Computed band gap, formation energy and effective electron mass for crystals of space group Cmcm

Using VASP, I obtained the band gap, formation energy and effective electron mass of 8 crystals of space group Cmcm at the LAK level. These calculated values are listed in the table. The mean atomic mass column requires no calculation, as it is determined by the formula of each crystal.

| crystal | mean atomic mass (u) | band gap (eV) | formation energy (eV/atom) | electron mass (mₑ) |
|---|---|---|---|---|
| BiPSe4 | 92.64 | 0.892 | -0.1064 | 0.77 |
| BiPS4 | 61.37 | 1.699 | -0.3455 | 0.69 |
| TlPbI3 | 158.46 | 2.633 | -1.0149 | 0.40 |
| MgSn2O5 | 42.71 | 2.802 | -2.2375 | 0.29 |
| BiPO4 | 50.66 | 4.413 | -2.1940 | 0.57 |
| MgZr2O5 | 35.84 | 4.978 | -3.5862 | 1.62 |
| MgHf2O5 | 57.66 | 5.426 | -3.7016 | 0.50 |
| Li4SiO4 | 13.32 | 6.360 | -2.5942 | 0.62 |

On the whole, the formation energy falls as the band gap rises: where the band gap is larger, the formation energy is mostly lower. This does not hold for BiPO4 and MgSn2O5. Although BiPO4 has the larger band gap (4.413 eV against 2.802 eV), its formation energy (-2.1940 eV/atom) is higher than that of MgSn2O5 (-2.2375 eV/atom). Averaged over the 5 crystals that contain oxygen, the formation energy is -2.8627 eV/atom. For the other crystals the mean is -0.4889 eV/atom. Of the crystals in the table, BiPSe4 has the highest formation energy, -0.1064 eV/atom, and MgHf2O5 has the lowest, -3.7016 eV/atom.